## Films that contain germanium: density of states near the Fermi level, mean nearest-neighbour distance and work function

VASP 6.6.1 was used to calculate the density of states near the Fermi level, mean nearest-neighbour distance and work function of 16 films that contain germanium with r2SCAN, and the results were entered in the table.

```json
[
  {"crystal": "NiIrSiGe(110)", "crystal structure": "Pmm2", "film": "9.1 Å", "DOS within 0.2 eV of the Fermi level (states/eV per atom)": 0.339, "mean nearest-neighbour distance (Å)": 2.37, "work function (eV)": 4.9},
  {"crystal": "LaRhGe3(100)", "crystal structure": "I4mm", "film": "8.8 Å", "DOS within 0.2 eV of the Fermi level (states/eV per atom)": 0.452, "mean nearest-neighbour distance (Å)": 2.58, "work function (eV)": 4.1},
  {"crystal": "Ge5C(11-20)", "crystal structure": "P3m1", "film": "5.7 Å", "DOS within 0.2 eV of the Fermi level (states/eV per atom)": 0.315, "mean nearest-neighbour distance (Å)": 2.20, "work function (eV)": 4.8},
  {"crystal": "ZrTiSi3Ge(100)", "crystal structure": "C2", "film": "4.3 Å", "DOS within 0.2 eV of the Fermi level (states/eV per atom)": 0.402, "mean nearest-neighbour distance (Å)": 2.48, "work function (eV)": 4.0},
  {"crystal": "PdIrGe(100)", "crystal structure": "P4/nmm", "film": "9.6 Å", "DOS within 0.2 eV of the Fermi level (states/eV per atom)": 0.599, "mean nearest-neighbour distance (Å)": 2.44, "work function (eV)": 5.0},
  {"crystal": "BaPtGe(001)", "crystal structure": "P2_13", "film": "10.1 Å", "DOS within 0.2 eV of the Fermi level (states/eV per atom)": 0.501, "mean nearest-neighbour distance (Å)": 2.64, "work function (eV)": 2.9},
  {"crystal": "HfTa2Ge6(001)", "crystal structure": "C222", "film": "6.8 Å", "DOS within 0.2 eV of the Fermi level (states/eV per atom)": 0.678, "mean nearest-neighbour distance (Å)": 2.65, "work function (eV)": 4.5},
  {"crystal": "CoNiGe2(010)", "crystal structure": "Pmc2_1", "film": "5.9 Å", "DOS within 0.2 eV of the Fermi level (states/eV per atom)": 0.387, "mean nearest-neighbour distance (Å)": 2.28, "work function (eV)": 4.4},
  {"crystal": "Ti2Ag2SiGe(100)", "crystal structure": "Pmn2_1", "film": "7.6 Å", "DOS within 0.2 eV of the Fermi level (states/eV per atom)": 0.819, "mean nearest-neighbour distance (Å)": 2.55, "work function (eV)": 4.3},
  {"crystal": "LiPd2Ge(110)", "crystal structure": "Heusler", "film": "10.6 Å", "DOS within 0.2 eV of the Fermi level (states/eV per atom)": 0.423, "mean nearest-neighbour distance (Å)": 2.56, "work function (eV)": 4.2},
  {"crystal": "Pt2SiGe(100)", "crystal structure": "Pmma", "film": "7.4 Å", "DOS within 0.2 eV of the Fermi level (states/eV per atom)": 0.235, "mean nearest-neighbour distance (Å)": 2.45, "work function (eV)": 5.0},
  {"crystal": "In2Ge(110)", "crystal structure": "antifluorite", "film": "11.9 Å", "DOS within 0.2 eV of the Fermi level (states/eV per atom)": 0.513, "mean nearest-neighbour distance (Å)": 2.89, "work function (eV)": 4.1},
  {"crystal": "WGe2(100)", "crystal structure": "I4/mmm", "film": "8.3 Å", "DOS within 0.2 eV of the Fermi level (states/eV per atom)": 0.493, "mean nearest-neighbour distance (Å)": 2.63, "work function (eV)": 4.8},
  {"crystal": "NiRuSiGe(001)", "crystal structure": "P2_1", "film": "13.9 Å", "DOS within 0.2 eV of the Fermi level (states/eV per atom)": 0.336, "mean nearest-neighbour distance (Å)": 2.37, "work function (eV)": 4.5},
  {"crystal": "MoSiGe(010)", "crystal structure": "Fdd2", "film": "8.8 Å", "DOS within 0.2 eV of the Fermi level (states/eV per atom)": 0.495, "mean nearest-neighbour distance (Å)": 2.49, "work function (eV)": 4.3},
  {"crystal": "PtIrSiGe(100)", "crystal structure": "Pmn2_1", "film": "7.2 Å", "DOS within 0.2 eV of the Fermi level (states/eV per atom)": 0.472, "mean nearest-neighbour distance (Å)": 2.37, "work function (eV)": 4.9}
]
```

Crystals with a higher density of states near the Fermi level tended to have a larger mean nearest-neighbour distance as well. Compared with LaRhGe3(100), PdIrGe(100) had a higher density of states near the Fermi level, 0.599 states/eV per atom against 0.452 states/eV per atom, but a smaller mean nearest-neighbour distance, 2.44 Å against 2.58 Å, contrary to the tendency. CoNiGe2(010) and Pt2SiGe(100) likewise did not follow the tendency: with 0.387 states/eV per atom against 0.235 states/eV per atom, CoNiGe2(010) had the higher density of states near the Fermi level, while its mean nearest-neighbour distance was smaller, at 2.28 Å against 2.45 Å for Pt2SiGe(100). No crystal in the table exceeded In2Ge(110) in mean nearest-neighbour distance, which came to 2.89 Å, and none fell below Ge5C(11-20), at 2.20 Å.